Maximum gap near the Fermi level and maximum shift of a host atom for a set of point defects in crystals that contain oxygen

This table holds calculated values of the maximum gap near the Fermi level and maximum shift of a host atom for 9 point defects in crystals that contain oxygen, obtained with r2SCAN in VASP.

\begin{tabular}{lrrrr}
\hline
crystal & crystal structure & defect & max. gap near the Fermi level (eV) & max. shift of a host atom (Å) \\
\hline
LiNbO2 & P6\_3/mmc & Li-on-Nb antisite, cell of 32 atoms & 0.251 & 0.067 \\
TiGeO4 & P-42\_1m & O vacancy (next to 2 Ge and 1 Ti), cell of 23 atoms & 0.975 & 0.336 \\
LuNbO4 & P2/c & Nb vacancy, cell of 23 atoms & 1.937 & 0.204 \\
LaCuSeO & P4/nmm & La vacancy, cell of 31 atoms & 2.298 & 0.241 \\
CdSi2SnO6 & C2/c & Si-on-Cd antisite, cell of 40 atoms & 2.393 & 0.429 \\
Mg5ZnO6 & C2/m & O vacancy (next to 4 Mg and 2 Zn), cell of 23 atoms & 2.722 & 0.373 \\
Mg2SiO4 & spinel & Si vacancy, cell of 27 atoms & 3.339 & 0.701 \\
Ba2ZrSnO6 & Fm-3m & Sn-on-Zr antisite, cell of 40 atoms & 3.551 & 0.018 \\
MgO & zinc blende & H interstitial, cell of 33 atoms & 4.138 & 0.276 \\
\hline
\end{tabular}

Comparing the maximum gap near the Fermi level with the maximum shift of a host atom, we see no consistent pattern in this table. Averaged over the 3 crystals that contain magnesium, the maximum gap near the Fermi level is 3.400 eV, compared with 1.901 eV for the rest.